# Band gap and mean nearest-neighbour distance of crystals of three elements

Calculated values of the band gap and mean nearest-neighbour distance for 18 crystals of three elements are summarized below. The calculations used PBEsol as implemented in ABINIT.

| crystal | structure | band gap (eV) | mean nearest-neighbour distance (Å) |
|---|---|---|---|
| MgAuSb | half-Heusler | 0.0 | 2.7962 |
| Ga2InBi3 | P3m1 | 0.0 | 2.7703 |
| YbNiSb | half-Heusler | 0.0 | 2.7233 |
| Hg2TeSe | R3m | 0.0 | 2.6982 |
| GaInSb2 | P3m1 | 0.0 | 2.6972 |
| TaVAl6 | P4/mmm | 0.0 | 2.6775 |
| Zr3HfSe8 | P-43m | 0.4 | 2.6572 |
| SiSnS | P4/nmm | 0.0 | 2.6323 |
| LiGaGe | half-Heusler | 0.0 | 2.5732 |
| Ga2BiP | I-42d | 0.0 | 2.4649 |
| GaAl3As4 | P3m1 | 1.0 | 2.4545 |
| Al3GaP4 | Cm | 1.6 | 2.3651 |
| PbTiO3 | cubic perovskite | 1.6 | 2.1214 |
| Ga2BP3 | Cmc2_1 | 1.0 | 2.0999 |
| NbWC2 | P-6m2 | 0.0 | 2.0991 |
| Sc3GaO6 | R3 | 4.3 | 2.0044 |
| MgV2O6 | Amm2 | 1.9 | 1.7499 |
| CaCO3 | R-3c | 5.1 | 1.5012 |

Among these crystals, MgAuSb has the largest mean nearest-neighbour distance, 2.7962 Å, and CaCO3 the smallest, 1.5012 Å. Crystals with a larger mean nearest-neighbour distance tend to have a smaller band gap, although the trend is not strict. Zr3HfSe8 runs against this trend. Its mean nearest-neighbour distance is larger than that of NbWC2 (2.6572 Å against 2.0991 Å), yet its band gap is larger (0.4 eV against 0.0 eV).

With PBEsol, calculated band gaps usually fall below the measured values.